## Maximum zone-centre phonon frequency without LO shift, basal-plane Drude plasma energy, formation energy and basal-plane product of resistivity and mean free path for a set of crystals that contain molybdenum

For 10 crystals that contain molybdenum, the maximum zone-centre phonon frequency without LO shift, basal-plane Drude plasma energy, formation energy and basal-plane product of resistivity and mean free path were calculated with PBEsol, using the unnamed plane-wave code, and are given below.

```
crystal   structure  max. phonon at Γ, no LO shift (cm⁻¹)  basal-plane Drude plasma energy (eV)  formation energy (eV/atom)  basal-plane product of resistivity and mean free path (×10⁻¹⁶ Ω m²)
Ti2Mo2CN      I-4m2                                759.64                                   3.5                       -0.68                                                               10.707
PtRhMo2        P4mm                                270.17                                   6.5                       -0.17                                                                7.301
AlRu2Mo      P4/mmm                                329.51                                   4.3                       -0.26                                                               11.817
TaMoN        P4/nmm                                601.86                                   4.8                       -0.90                                                                9.124
TaNbMoC3       I4mm                                674.14                                   7.1                       -0.42                                                                6.706
Ti3Mo2         R-3m                                251.67                                   3.9                       -0.12                                                               10.182
HfMoSi         P3m1                                426.51                                   4.5                       -0.12                                                               10.986
TaVMoP3        P3m1                                432.81                                   3.5                       -0.89                                                               15.301
NbMo2CN2       P3m1                                697.39                                   4.3                       -0.64                                                               12.181
Ta2NbMo3     P4/mmm                                255.71                                   8.1                       -0.17                                                                6.612
```

Crystals with a higher formation energy mostly had a lower maximum zone-centre phonon frequency without LO shift. Ti2Mo2CN and TaMoN went against this. With a formation energy of -0.68 eV/atom, Ti2Mo2CN exceeded TaMoN, at -0.90 eV/atom, yet the maximum zone-centre phonon frequency without LO shift of Ti2Mo2CN was 759.64 cm⁻¹ and thus higher than the 601.86 cm⁻¹ of TaMoN. The maximum zone-centre phonon frequency without LO shift ranged from 251.67 cm⁻¹ for Ti3Mo2 to 759.64 cm⁻¹ for Ti2Mo2CN.

Not all of the crystals here are known to be makeable. Calculations of this kind did not decide this, and some exist only on paper.